Crystals that contain cadmium: band gaps

For 7 crystals that contain cadmium, we calculate the band gaps with HSE06, running the calculations in VASP, and collect the results in the table below. We take the structures as relaxed with r2SCAN and do not relax them again. We take the mean atomic mass straight from each formula rather than from the calculations.

| crystal | structure | mean atomic mass (u) | band gap (eV) |
|---|---|---|---|
| Cd3Te2Se | I4/mmm | 111.90 | 0.0 |
| MgCd2HgTe2S2 | Cm | 96.13 | 0.9 |
| CdAg2SnS4 | Ama2 | 71.89 | 1.1 |
| InCd2AgSe4 | I-42m | 95.42 | 1.2 |
| BaCdPF | P4/nmm | 74.93 | 1.9 |
| CdAg2HgAs2S6 | P1 | 72.58 | 2.3 |
| Mg2CdSeS2 | Cmc2_1 | 50.69 | 3.4 |

Sort the crystals by band gap, and their mean atomic masses mostly run the other way. With a band gap of 1.9 eV, BaCdPF outranks CdAg2SnS4 at 1.1 eV. Its mean atomic mass, however, comes out higher: 74.93 u for BaCdPF against 71.89 u for CdAg2SnS4. Mg2CdSeS2 has the largest band gap in the table, 3.4 eV, while Cd3Te2Se has the smallest, 0.0 eV. Such calculations cannot tell whether all of these crystals can be made. A few of them exist only on paper.